**Distance to the site's neighbours and change in volume per atom for a set of point defects in crystals that contain platinum**

Here are 10 point defects in crystals that contain platinum with their distance to the site's neighbours and change in volume per atom. None of these numbers were measured. They come from r2SCAN+D3(BJ) calculations run in VASP 6.6.1.

```
crystal,crystal structure,defect,mean distance to neighbours (Å),change in volume (%)
PtSe2,CdI2 type,"In-doped, cell of 27 atoms",2.68,3.242
HfPtTeSe3,Pm,8.33% I,2.83,2.176
ZrPt2Se6,P-3m1,"I-doped, cell of 36 atoms",2.74,1.564
ZrTiPt2Te8,P2/m,12.5% Bi,2.77,0.842
Pt3Se4S2,P3m1,"Cl-doped, cell of 36 atoms",2.59,0.608
PtTeS,P-3m1,"Bi-doped, cell of 24 atoms",2.77,0.440
Pt3TeSe5,P3m1,5% P,2.42,-0.741
HfPtSe2S2,Pm,"P-doped, cell of 24 atoms",2.57,-0.995
PtS2,CdI2 type,25% V,2.39,-1.617
PtPBr,P3m1,"O-doped, cell of 27 atoms",2.17,-2.817
```

At the top for change in volume per atom stands In-doped PtSe2, with 3.242 %. At the bottom stands O-doped PtPBr, with -2.817 %. The distance to the site's neighbours and the change in volume per atom tend to rise together. Where the distance to the site's neighbours is larger, the change in volume per atom is usually larger too. Not every crystal fits. ZrTiPt2Te8 with 12.5% Bi has a larger distance to the site's neighbours than In-doped PtSe2, 2.77 Å against 2.68 Å. Yet its change in volume per atom is smaller, 0.842 % against 3.242 %.